### Survey of shear modulus and volume per atom across crystals that contain tungsten

For 12 crystals that contain tungsten, the shear modulus and volume per atom were calculated with PET-OMAD-S using UPET, and the results are collected in the table below.

| crystal | shear modulus (GPa) | volume per atom (Å³) |
|---|---|---|
| TaNbW2C2N2 (Pmm2) | 217 | 10.50 |
| WMo2N3 (Cmc2_1) | 205 | 9.84 |
| W4Si7Ge (Imm2) | 165 | 13.57 |
| VWCN (R3m) | 146 | 9.52 |
| V2W2BC3 (Cm) | 126 | 9.32 |
| ZrWC (Ima2) | 119 | 13.05 |
| Ti3W3Si4 (Amm2) | 114 | 14.28 |
| W3Mo5 (C2) | 103 | 15.48 |
| NbAlWN3 (P-62c) | 78 | 10.62 |
| Ta3WMo2 (Amm2) | 66 | 16.45 |
| TiTa2WSi4 (Pmm2) | 54 | 15.03 |
| TiVW2S8 (Cmm2) | 45 | 17.86 |

- As a rule, though not without exceptions, the crystals with a larger volume per atom are those with a lower shear modulus.
- TaNbW2C2N2 and V2W2BC3 illustrate an exception: the volume per atom of TaNbW2C2N2 (10.50 Å³) is larger than that of V2W2BC3 (9.32 Å³), but the shear modulus of TaNbW2C2N2 (217 GPa) is higher than that of V2W2BC3 (126 GPa).
- TaNbW2C2N2 and NbAlWN3 have almost the same volume per atom (10.50 Å³ and 10.62 Å³) but a clearly different shear modulus (217 GPa and 78 GPa).